Table of band gap, lattice parameter b and mean nearest-neighbour distance for crystals of space group Pc

The table lists the band gap, lattice parameter b and mean nearest-neighbour distance of 6 crystals of space group Pc, which we calculate with WC in SIESTA 5.4.2. We add the mean atomic mass from the formula. It is not a result of the calculations.

| crystal | band gap (eV) | b (Å) | mean nearest-neighbour distance (Å) | mean atomic mass (u) |
|---|---|---|---|---|
| Zn2SiGeN4 | 2.63 | 6.3614 | 1.8534 | 36 |
| AlGa2InAs2N2 | 0.00 | 7.3543 | 2.1125 | 57 |
| Zn2SiSnN4 | 1.35 | 6.5568 | 1.8919 | 42 |
| HfVO4 | 0.00 | 4.8571 | 1.8987 | 49 |
| Ba2Se3S | 0.52 | 4.8146 | 2.6846 | 91 |
| ZrHfSe4 | 0.60 | 6.3019 | 2.6283 | 98 |

The mean nearest-neighbour distance is largest for Ba2Se3S, at 2.6846 Å, and smallest for Zn2SiGeN4, at 1.8534 Å. Crystals with a larger mean nearest-neighbour distance mostly have a higher mean atomic mass as well. Ba2Se3S and ZrHfSe4 go against this tendency: Ba2Se3S has the larger mean nearest-neighbour distance (2.6846 Å against 2.6283 Å), yet its mean atomic mass is lower, 91 u against 98 u.